**Minimum direct gap, ionisation energy and electron affinity of films that contain yttrium**

The following table contains calculated values of minimum direct gap, ionisation energy and electron affinity for 12 films that contain yttrium. The calculations were carried out in VASP 6.6.1 with PBEsol.

| crystal | crystal structure | film | minimum direct gap (eV) | ionisation energy (eV) | electron affinity (eV) |
|---|---|---|---|---|---|
| YSc4AlN6(110) | – | 9 Å, Al at the surface | 0.205 | 4.1 | 3.86 |
| YSc4GaN6(110) | – | 9 Å, Ga at the surface | 0.300 | 4.4 | 4.08 |
| YSc4InN6(110) | – | 9 Å, In at the surface | 0.396 | 4.2 | 3.81 |
| YSc2Cu3O6(11-20) | – | 10 Å, Y at the surface | 2.115 | 3.4 | 1.45 |
| YCuO2(11-20) | R-3m | 3.5 Å | 2.457 | 4.8 | 2.34 |
| LaLuY2O6(010) | Cm | 5.5 Å | 2.484 | 4.0 | 1.51 |
| YH2Cl(11-20) | P6/mmm | 3.8 Å | 2.570 | 5.9 | 3.33 |
| YVO4(110) | I4_1/amd | 10.1 Å | 2.750 | 7.6 | 4.82 |
| Y3Al3S2O7(11-20) | – | 8 Å, S at the surface | 3.168 | 7.4 | 4.36 |
| YNbO4(010) | P2/c | 10.8 Å | 3.298 | 7.1 | 3.91 |
| Y2Si2O7(110) | C2/m | 5.4 Å | 3.763 | 6.2 | 2.41 |
| Y3AlO6(0001) | – | 10 Å, Al at the surface | 4.114 | 6.3 | 2.20 |

The minimum direct gap ranges from 0.205 eV for YSc4AlN6(110) to 4.114 eV for Y3AlO6(0001). A higher ionisation energy mostly goes with a larger minimum direct gap in this table, but not in every case. The trend does not hold everywhere. Compared with LaLuY2O6(010), YSc4GaN6(110) has a higher ionisation energy (4.4 eV against 4.0 eV), but its minimum direct gap is smaller (0.300 eV against 2.484 eV). If only the 3 crystals that contain nitrogen are considered, a mean minimum direct gap of 0.300 eV is obtained, compared with 2.969 eV for the remaining crystals.